# Basal-plane Drude plasma energy, c-axis product of resistivity and mean free path, elastic constant C11 and volume per atom of crystals of space group I4/mmm

Listed below are 13 crystals of space group I4/mmm. Their basal-plane Drude plasma energy, c-axis product of resistivity and mean free path, elastic constant C11 and volume per atom were calculated in VASP with PBEsol.

| crystal | basal-plane Drude plasma energy (eV) | c-axis product of resistivity and mean free path (×10⁻¹⁶ Ω m²) | C11 (GPa) | volume per atom (Å³) |
|---|---|---|---|---|
| YRu2Si2 | 4.19 | 9.32 | 275.03 | 16.265 |
| CaCo2Ge2 | 3.32 | 13.22 | 197.93 | 15.658 |
| Ti2Ta3 | 6.77 | 6.44 | 186.32 | 17.071 |
| CaRh2P2 | 2.49 | 12.59 | 240.58 | 15.295 |
| HfTa2C3 | 6.66 | 8.70 | 589.72 | 11.324 |
| YCo2Si2 | 3.43 | 10.77 | 269.17 | 14.210 |
| Al4CuW | 4.21 | 18.29 | 159.93 | 17.494 |
| Pt3Re | 6.64 | 13.62 | 481.59 | 14.728 |
| Zr2HfN3 | 8.51 | 10.26 | 486.13 | 11.651 |
| TiAl4Cu | 3.64 | 6.97 | 99.85 | 18.236 |
| InNi2Cu | 5.15 | 6.59 | 222.51 | 12.773 |
| ScAg2 | 4.50 | 16.55 | 124.47 | 18.012 |
| CaNi2P2 | 4.34 | 9.73 | 249.45 | 13.831 |

The highest elastic constant C11 belongs to HfTa2C3 at 589.72 GPa, the lowest elastic constant C11 to TiAl4Cu at 99.85 GPa. On the whole, the larger the volume per atom, the lower the elastic constant C11.

An exception is YRu2Si2: its volume per atom is larger than that of InNi2Cu (16.265 Å³ against 12.773 Å³), yet its elastic constant C11 is higher (275.03 GPa against 222.51 GPa). Likewise, Pt3Re has a larger volume per atom than CaNi2P2 (14.728 Å³ against 13.831 Å³) but a higher elastic constant C11 (481.59 GPa against 249.45 GPa).